Poisson's ratio, Young's modulus and volume per atom for crystals of two elements

For 10 crystals of two elements, the table shows Poisson's ratio, Young's modulus and volume per atom. These are results of SevenNet-0 calculations run in SevenNet. The mean atomic mass comes from the formula, not from the calculations.

```
crystal	structure	Poisson's ratio	Young's modulus (GPa)	mean atomic mass (u)	volume per atom (Å³)
Cd4Ag5	I4/mmm	0.41	37.1	109.9	19.473
MgPd	CsCl type	0.40	55.9	65.4	16.190
SiO2	P6_222	0.38	92.3	20.0	14.019
In2Co	I4/mcm	0.36	50.9	96.2	19.118
AlCo	CsCl type	0.33	198.9	43.0	11.636
Y2O3	R-3c	0.31	154.2	45.2	14.953
Ga2O3	R-3	0.31	184.4	37.5	10.545
Si7Ge3	Cm	0.29	97.3	41.4	21.298
SiC	P6_3mc	0.25	306.9	20.0	10.496
GeC7	P-43m	0.17	489.9	19.6	6.755
```

GeC7 has the highest Young's modulus in the table, at 489.9 GPa, and Cd4Ag5 the lowest, at 37.1 GPa. As a rule, though with exceptions, a crystal with a higher Poisson's ratio here has a lower Young's modulus. Not every pair follows the tendency. AlCo has a higher Poisson's ratio than Si7Ge3 (0.33 and 0.29), but its Young's modulus is higher (198.9 GPa and 97.3 GPa).